### Arsenic vacancies: maximum gap near the Fermi level, outward shift of the neighbours and maximum shift of a host atom

What follows is a table of maximum gap near the Fermi level, outward shift of the neighbours and maximum shift of a host atom for 9 arsenic vacancies, computed with r2SCAN in VASP.

| crystal | crystal structure | defect | max. gap near the Fermi level (eV) | mean outward shift of neighbours (Å) | max. shift of a host atom (Å) |
|---|---|---|---|---|---|
| Al2InSbAs2 | Imm2 | As vacancy (next to 2 Al and 2 In), cell of 29 atoms | 0.27 | -0.37 | 0.905 |
| Al5Ga3As8 | Cm | As vacancy (site 6 of 6), cell of 31 atoms | 0.44 | -0.18 | 0.524 |
| Al2In4SbAs5 | Cm | As vacancy (site 4 of 5), cell of 35 atoms | 0.48 | -0.20 | 0.444 |
| BAs | zinc blende | As vacancy, cell of 31 atoms | 0.51 | 0.13 | 0.129 |
| AlBAs2 | I2_12_12_1 | As vacancy (site 3 of 3), cell of 31 atoms | 0.51 | 0.45 | 0.549 |
| AlIn4As5 | Cm | As vacancy (site 1 of 5), cell of 29 atoms | 0.63 | -0.19 | 0.708 |
| In4AsP3 | I-42m | As vacancy, cell of 31 atoms | 0.65 | -0.22 | 0.229 |
| GaAs | zinc blende | As vacancy, cell of 31 atoms | 0.75 | -0.20 | 0.203 |
| Sr3AsBr3 | Pm-3m | As vacancy, cell of 27 atoms | 0.98 | 0.07 | 0.073 |

The maximum shift of a host atom and the maximum gap near the Fermi level mostly move in opposite directions here, with a larger maximum shift of a host atom usually meaning a smaller maximum gap near the Fermi level. Compare the As vacancy in AlIn4As5 with the As vacancy in Al2In4SbAs5: the maximum shift of a host atom is 0.708 Å for the As vacancy in AlIn4As5 and 0.444 Å for the As vacancy in Al2In4SbAs5, so the As vacancy in AlIn4As5 has the larger maximum shift of a host atom. Even so, its maximum gap near the Fermi level of 0.63 eV is larger than the 0.48 eV of the As vacancy in Al2In4SbAs5.

The same kind of exception shows up for the As vacancy in In4AsP3 and the As vacancy in BAs. Going by maximum shift of a host atom, the As vacancy in In4AsP3 is ahead with 0.229 Å to 0.129 Å, and still its maximum gap near the Fermi level of 0.65 eV is larger than the 0.51 eV we get for the As vacancy in BAs. The 5 crystals that contain aluminium have a mean maximum gap near the Fermi level of 0.47 eV, the others one of 0.72 eV.